Exercise: volume per atom and formation energy for crystals that contain fluorine

The table holds calculated volume per atom and formation energy for 10 crystals that contain fluorine. The method was PBE+U, and the program was VASP. The mean atomic mass needs no calculation of the crystal. The formula is enough.

| crystal | structure | volume per atom (Å³) | mean atomic mass (u) | formation energy (eV/atom) |
|---|---|---|---|---|
| Cs2FeF4 | I4/mmm | 20.4 | 56.8 | −2.835 |
| ScFeAg2F7 | Imma | 15.0 | 40.9 | −2.705 |
| CsHfFeF7 | Cmcm | 15.9 | 50.0 | −3.532 |
| Ca2CrO3F | P4/nmm | 12.9 | 28.4 | −3.113 |
| Rb3Ni2F9 | P6_3/mmc | 16.7 | 38.9 | −2.466 |
| Li2VZnF7 | Imma | 12.5 | 23.9 | −2.974 |
| LiV2Cu3F12 | Cmmm | 12.5 | 29.3 | −2.525 |
| K4ZnFe3F12 | Amm2 | 14.6 | 30.9 | −2.812 |
| VAsO4F | C2/c | 13.2 | 29.8 | −2.159 |
| VCu2OF4 | Cmcm | 13.5 | 33.8 | −2.094 |

The volume per atom and the mean atomic mass mostly rise together. A crystal with a larger volume per atom usually has a higher mean atomic mass. Compare Ca2CrO3F and LiV2Cu3F12. The volume per atom is larger for Ca2CrO3F, 12.9 Å³ against 12.5 Å³. Still, the mean atomic mass of Ca2CrO3F is lower, 28.4 u against 29.3 u. Take the 4 crystals that contain vanadium. Their volume per atom is 12.9 Å³ on average. The remaining crystals average 15.9 Å³.